### Computed volume per atom, shear modulus and bulk modulus across crystals of the Cu3Au type

The table lists the volume per atom, shear modulus and bulk modulus of 16 crystals of the Cu3Au type, calculated with optB88-vdW in VASP 6.6.1.

| crystal | volume per atom (Å³) | shear modulus (GPa) | bulk modulus (GPa) |
|---|---|---|---|
| FeCo3 | 11.0 | 87 | 207 |
| AlCo3 | 11.3 | 42 | 188 |
| Co3W | 11.6 | 151 | 278 |
| TiNi3 | 11.7 | 90 | 194 |
| Fe3As | 12.5 | 42 | 125 |
| TiCu3 | 13.5 | 25 | 125 |
| Al3Co | 13.6 | 59 | 124 |
| NbIr3 | 15.3 | 197 | 314 |
| HfIr3 | 15.7 | 152 | 281 |
| MgAg3 | 17.7 | 29 | 84 |
| AgAu3 | 17.8 | 22 | 132 |
| YAl3 | 19.4 | 55 | 72 |
| YGa3 | 19.6 | 35 | 67 |
| YIn3 | 25.0 | 24 | 55 |
| YSn3 | 26.3 | 16 | 58 |
| YPb3 | 29.0 | 10 | 52 |

- The volume per atom ranges from 11.0 Å³ for FeCo3 to 29.0 Å³ for YPb3.
- Where the volume per atom is larger, the bulk modulus is usually lower.
- Compare NbIr3 with AlCo3: the volume per atom is 15.3 Å³ against 11.3 Å³, while the bulk modulus is 314 GPa against 188 GPa, so NbIr3 has the higher bulk modulus despite the larger volume per atom.
- HfIr3 and Fe3As form a further exception. The volume per atom of HfIr3, 15.7 Å³, is larger than the 12.5 Å³ of Fe3As, but its bulk modulus, 281 GPa, is higher than the 125 GPa of Fe3As.
- Replacing one element by the next heavier one in its group raises the volume per atom each time: YAl3 19.4 Å³, YGa3 19.6 Å³, YIn3 25.0 Å³.
- Averaged over the 5 crystals that contain yttrium, the volume per atom is 23.9 Å³, against 13.8 Å³ for the rest.